## Calculated elastic constant C13 and mean nearest-neighbour distance of crystals of four elements

The following table holds the elastic constant C13 and mean nearest-neighbour distance of 11 crystals of four elements. The values come from calculations in MACE with MACE-MPA-0. Whether each of these crystals can be made is not settled by such calculations, and some of them exist only on paper.

| crystal | structure | C13 (GPa) | mean nearest-neighbour distance (Å) |
|---|---|---|---|
| HfNbAl4C5 | R3m | 111.01 | 2.0687 |
| Zn5TeSe2S2 | R3m | 31.98 | 2.4371 |
| InAu2Sn2Pb | R3m | 50.29 | 2.9238 |
| TaNbAl2O8 | I-4m2 | 138.16 | 1.7985 |
| Ba2LaSbO6 | R-3 | 81.32 | 2.2194 |
| CaHgSeO | P3m1 | 37.14 | 2.4151 |
| ZrHfTaN3 | P-3m1 | 239.61 | 2.2396 |
| LuScGa2O6 | P-3m1 | 129.38 | 2.0015 |
| Ba3Zr2TaO9 | P4/mmm | 82.99 | 2.2646 |
| HfNbCrN3 | P3m1 | 193.13 | 2.1426 |
| CdGeTeSe | R3m | -0.86 | 2.8142 |

Across the table, the mean nearest-neighbour distance mostly decreases as the elastic constant C13 increases. ZrHfTaN3 and HfNbAl4C5 depart from this tendency. The elastic constant C13 of ZrHfTaN3 is higher (239.61 GPa against 111.01 GPa), but its mean nearest-neighbour distance is larger (2.2396 Å against 2.0687 Å). The comparison of InAu2Sn2Pb with Zn5TeSe2S2 gives a further exception. Although the elastic constant C13 of InAu2Sn2Pb is higher (50.29 GPa against 31.98 GPa), its mean nearest-neighbour distance is larger than that of Zn5TeSe2S2 (2.9238 Å against 2.4371 Å).